The following values of density of states near the Fermi level and lattice parameter c were calculated for 6 crystals of space group Cmcm that contain hydrogen with rev-vdW-DF2, using VASP 6.6.1.

```
crystal  DOS within 0.2 eV of the Fermi level (states/eV per atom)  c (Å)
CoSbH3                                                         0.2  4.870
ZrCoH3                                                         0.5  4.277
GeH4                                                           0.1  4.281
CoGeH3                                                         0.4  4.451
CoPbH3                                                         0.5  4.956
CoSnH3                                                         0.4  4.763
```

The largest lattice parameter c in the table belongs to CoPbH3, at 4.956 Å. The smallest lattice parameter c belongs to ZrCoH3, at 4.277 Å. Sorting by the density of states near the Fermi level does not bring the lattice parameter c into any recognizable order. Down one group of the periodic table, the series CoGeH3 4.451 Å, CoSnH3 4.763 Å, CoPbH3 4.956 Å shows a lattice parameter c that rises step by step.